Here are 14 films that contain gallium. For each I give the ionisation energy, band gap and electron affinity as I calculated them at the r2SCAN level with the unnamed plane-wave code. The structures themselves come from an earlier relaxation with PBEsol.

| crystal | crystal structure | film | ionisation energy (eV) | band gap (eV) | electron affinity (eV) |
|---|---|---|---|---|---|
| Ga3Sb2As(110) | Cmc2_1 | 8.3 Å | 5.1 | 1.3 | 3.7 |
| Ga3AlAs4(11-20) | R3m | 8.0 Å | 5.3 | 1.3 | 4.0 |
| Sc2GaInN4(010) | P2_1/m | 6.3 Å | 4.3 | 1.0 | 3.2 |
| GaIn3N4(11-20) | R3m | 6.9 Å | 5.5 | 0.9 | 4.6 |
| AlGaIn2As4(010) | Cm | 8.3 Å | 5.3 | 1.4 | 3.9 |
| Ga3InSb2AsP(010) | Cm | 4.2 Å | 5.3 | 1.6 | 3.7 |
| AlGaInAs3(110) | C222_1 | 16.5 Å | 4.9 | 0.5 | 4.3 |
| Ga2AsP(110) | I-42d | 5.9 Å | 5.4 | 0.5 | 4.9 |
| AlGa4N5(10-10) | – | 14 Å, Al at the surface | 5.6 | 2.2 | 3.4 |
| Ga4BN5(10-10) | – | 14 Å, B at the surface | 6.1 | 2.3 | 3.8 |
| Al2GaInP4(11-20) | R3m | 5.9 Å | 5.7 | 0.8 | 5.0 |
| Al2GaBSb2As2(010) | Cm | 10.0 Å | 5.3 | 0.9 | 4.4 |
| GaInSb2(11-20) | P3m1 | 6.7 Å | 5.1 | 0.7 | 4.4 |
| GaInAs2(11-20) | R3m | 10.4 Å | 5.1 | 1.0 | 4.1 |

The 4 crystals that contain nitrogen have a mean band gap of 1.6 eV. For the others it is 1.0 eV. There is a loose tendency for crystals with a larger electron affinity to have a smaller band gap. Ga4BN5(10-10) and Sc2GaInN4(010) don't fit the trend. Although Ga4BN5(10-10) has the larger electron affinity (3.8 eV versus 3.2 eV), its band gap is larger: 2.3 eV against 1.0 eV. GaIn3N4(11-20) is another exception: its electron affinity is larger than that of AlGaInAs3(110) (4.6 eV against 4.3 eV), yet its band gap is larger (0.9 eV against 0.5 eV).